## Crystals that contain molybdenum: maximum zone-centre phonon frequency without LO shift, minimum optical phonon frequency and density of states near the Fermi level

The table lists 7 crystals that contain molybdenum with their maximum zone-centre phonon frequency without LO shift, minimum optical phonon frequency and density of states near the Fermi level. We calculate all values with PBE+D3(BJ) in the unnamed plane-wave code.

```
crystal	max. phonon at Γ, no LO shift (cm⁻¹)	min. optical phonon at Γ (cm⁻¹)	DOS within 0.2 eV of the Fermi level (states/eV per atom)
Mo4Te3 (R-3m)	304.76	37.04	0.80
MoSnTe2Se2 (P-6m2)	338.75	15.63	0.31
TaMoN2Cl2 (P-6m2)	642.77	-489.20	0.70
NbMoTe2Se2 (P-6m2)	330.56	28.54	0.81
TaMoS4 (P-6m2)	447.07	27.25	0.39
PtMoS4 (P2/m)	351.59	-71.90	0.55
TaMoBr2N2 (P-6m2)	606.60	-420.29	0.78
```

At the top of the minimum optical phonon frequency scale stands Mo4Te3, with 37.04 cm⁻¹. At the bottom stands TaMoN2Cl2, with -489.20 cm⁻¹. The table shows a trend. The minimum optical phonon frequency is usually lower in crystals whose maximum zone-centre phonon frequency without LO shift is higher. MoSnTe2Se2 has a maximum zone-centre phonon frequency without LO shift of 338.75 cm⁻¹ and a minimum optical phonon frequency of 15.63 cm⁻¹. TaMoS4 has a higher maximum zone-centre phonon frequency without LO shift, 447.07 cm⁻¹. Its minimum optical phonon frequency, 27.25 cm⁻¹, is nonetheless higher. This pair goes against the trend.

A negative entry here does not describe a real negative frequency. It represents an imaginary frequency. When one appears, the structure is not stable in this form. Keep in mind that calculations of this kind cannot tell us whether every crystal here can be made. Some are only known on paper.